Crystals that contain indium: band gap and effective hole mass

The following table contains the band gap and effective hole mass of 9 crystals that contain indium. All values are calculated, using r2SCAN+D3(BJ) in VASP. Prior to these calculations, all structures had been relaxed using r2SCAN.

| crystal | structure | band gap (eV) | hole mass (mₑ) |
|---|---|---|---|
| Al2GaIn3As6 | Pm | 0.7 | 0.14 |
| InI | Cmcm | 1.5 | 0.27 |
| AlIn5P6 | Cm | 1.4 | 0.23 |
| AlIn2As3 | Pm | 0.8 | 0.13 |
| In3SbP2 | I-4m2 | 0.3 | 0.08 |
| Al2Ga3InAs6 | Pm | 1.0 | 0.16 |
| AlGaIn4As6 | Cm | 0.5 | 0.08 |
| In3As2P | Pmm2 | 0.4 | 0.08 |
| Ga3In2As4P | R3m | 0.4 | 0.10 |

Of the crystals in the table, InI has the largest band gap (1.5 eV) and In3SbP2 the smallest (0.3 eV). On the whole, the effective hole mass is larger where the band gap is larger, though the tendency is not strict. AlGaIn4As6 and Ga3In2As4P run against this tendency. AlGaIn4As6 has the larger band gap of the two (0.5 eV against 0.4 eV), yet its effective hole mass is smaller (0.08 mₑ against 0.10 mₑ). Of the crystals in the table, 6 contain arsenic. Their mean band gap is 0.6 eV, while that of the other crystals is 1.1 eV.